### Crystals that contain iron and their calculated volume per atom, maximum atomic spin moment and density

The following table holds calculated values. It gives the volume per atom, maximum atomic spin moment and density for 8 crystals that contain iron. The calculations used r2SCAN in the unnamed plane-wave code. The column for mean atomic mass needs no calculation. It is taken from the chemical formula.

| crystal | volume per atom (Å³) | max. spin moment of an atom (μB) | mean atomic mass (u) | density (g/cm³) |
|---|---|---|---|---|
| FePb (P6/mmm) | 20.6 | 2.87 | 132 | 10.6 |
| FePd3 (Cu3Au type) | 14.4 | 3.57 | 94 | 10.8 |
| KFeBr4 (P4/mmm) | 35.3 | 3.78 | 69 | 3.2 |
| In2FeS4 (spinel) | 21.4 | 3.35 | 59 | 4.6 |
| Fe3CoNi8 (Pmmm) | 10.9 | 3.18 | 58 | 8.9 |
| Al3Fe4 (I4/mmm) | 12.7 | 2.65 | 43 | 5.7 |
| Sr2NbFeO6 (P4/mmm) | 12.6 | 3.80 | 42 | 5.5 |
| Fe3PO7 (R3m) | 11.8 | 3.86 | 28 | 4.0 |

- The table shows a tendency. The volume per atom mostly grows with the mean atomic mass.
- FePb and KFeBr4 go against this tendency. The mean atomic mass of FePb is higher, at 132 u against 69 u. Yet its volume per atom is smaller, at 20.6 Å³ against 35.3 Å³.
- Another counterexample involves FePd3 and In2FeS4. Of the two, FePd3 has the higher mean atomic mass: 94 u, while In2FeS4 has 59 u. Still, FePd3 has a volume per atom of 14.4 Å³, which is smaller than the 21.4 Å³ of In2FeS4.
- No crystal in the table has a volume per atom above that of KFeBr4, which is 35.3 Å³. None has a volume per atom below that of Fe3CoNi8, which is 10.9 Å³.